For each of the 11 crystals of two elements below, the maximum atomic spin moment and Fermi velocity were calculated with PBEsol, using FLEUR.

| crystal | structure | max. spin moment of an atom (μB) | mean Fermi velocity (×10⁵ m/s) |
|---|---|---|---|
| MnFe2 | Fmmm | 2.07 | 3.0 |
| GdCu | CsCl type | 7.00 | 4.5 |
| CeGa2 | P6/mmm | 0.51 | 1.1 |
| CoBr3 | ReO3 type | 1.63 | 2.2 |
| Mn3Zn | I4/mmm | 2.28 | 3.0 |
| VSe | NiAs type | 1.70 | 2.6 |
| HfCu | CsCl type | 0.07 | 2.7 |
| CoCl3 | ReO3 type | 1.72 | 2.3 |
| NiPt | WC type | 0.83 | 2.5 |
| GdIn | CsCl type | 7.02 | 3.8 |
| Co3Ru | R-3m | 1.67 | 3.1 |

GdIn has the largest maximum atomic spin moment in the table, at 7.02 μB, while HfCu has the smallest, at 0.07 μB. On the whole, the maximum atomic spin moment tends to be larger where the Fermi velocity is higher. The tendency does not hold for HfCu and CoBr3. Although HfCu has a higher Fermi velocity (2.7 ×10⁵ m/s, against 2.2 ×10⁵ m/s for CoBr3), its maximum atomic spin moment of 0.07 μB is smaller than the 1.63 μB of CoBr3.